The work function and density of states near the Fermi level of 6 films with (110) faces were computed with CP2K 2026.2, using PBE+D3, and are shown in the following table. Before these calculations, all structures were relaxed with PBE.

```
crystal	crystal structure	film	work function (eV)	DOS within 0.2 eV of the Fermi level (states/eV per atom)
In(110)	bcc	8.1 Å	3.91	0.54
KTl2Bi(110)	Heusler	8.6 Å	3.06	0.37
Cu(110)	fcc	9.0 Å	4.35	0.34
SrSi2(110)	I4_1/amd	4.7 Å	3.10	0.34
MgAlAg2(110)	Heusler	6.9 Å	4.25	0.34
LaB6(110)	Pm-3m	14.7 Å	5.04	0.19
```

Crystals with a higher density of states near the Fermi level mostly have a smaller work function. One exception is In(110). Its density of states near the Fermi level is higher than that of KTl2Bi(110) (0.54 states/eV per atom against 0.37 states/eV per atom), and still its work function, at 3.91 eV, is larger than that of KTl2Bi(110), at 3.06 eV. No crystal in the table exceeds the work function of LaB6(110), which is 5.04 eV, and none falls below that of KTl2Bi(110), which is 3.06 eV.